# Calculated volume per atom and density for crystals that contain nitrogen

This table holds calculated volume per atom and density for 13 crystals that contain nitrogen. The calculations used PBEsol+D3(BJ) and were run in VASP. The mean atomic mass in the table is not a result of the calculations. It follows from the formula of each crystal.

<table>
<tr><th>crystal</th><th>structure</th><th>mean atomic mass (u)</th><th>volume per atom (Å³)</th><th>density (g/cm³)</th></tr>
<tr><td>TiNF</td><td>Pmmn</td><td>27</td><td>10.94</td><td>4.1</td></tr>
<tr><td>BN</td><td>P6_3/mmc</td><td>12</td><td>8.61</td><td>2.4</td></tr>
<tr><td>GaN</td><td>zinc blende</td><td>42</td><td>11.16</td><td>6.2</td></tr>
<tr><td>AlN</td><td>rock salt</td><td>20</td><td>8.09</td><td>4.2</td></tr>
<tr><td>Mn3SnN</td><td>Pm-3m</td><td>60</td><td>10.91</td><td>9.1</td></tr>
<tr><td>TaN</td><td>CsCl type</td><td>97</td><td>9.86</td><td>16.4</td></tr>
<tr><td>TaN</td><td>WC type</td><td>97</td><td>10.44</td><td>15.5</td></tr>
<tr><td>LuN</td><td>rock salt</td><td>94</td><td>12.76</td><td>12.3</td></tr>
<tr><td>GaN</td><td>rock salt</td><td>42</td><td>9.22</td><td>7.5</td></tr>
<tr><td>AlN</td><td>wurtzite</td><td>20</td><td>10.27</td><td>3.3</td></tr>
<tr><td>ScTaN</td><td>P-3m1</td><td>80</td><td>13.39</td><td>9.9</td></tr>
<tr><td>GeCN2</td><td>R-3m</td><td>28</td><td>13.67</td><td>3.4</td></tr>
<tr><td>TaN</td><td>rock salt</td><td>97</td><td>10.29</td><td>15.7</td></tr>
</table>

The highest density in the table belongs to TaN (CsCl type) (16.4 g/cm³), the lowest to BN (2.4 g/cm³). The density and the mean atomic mass tend to move together in this set: crystals with a higher density usually have a higher mean atomic mass.

The tendency does not hold for AlN (rock salt) and GeCN2. With 4.2 g/cm³ against 3.4 g/cm³, AlN (rock salt) has the higher density, but its mean atomic mass, 20 u, is lower than that of GeCN2, 28 u. More room per atom makes GeCN2 the less dense crystal. With 13.67 Å³ against 8.09 Å³ for AlN (rock salt), the volume outweighs the heavier atoms of GeCN2.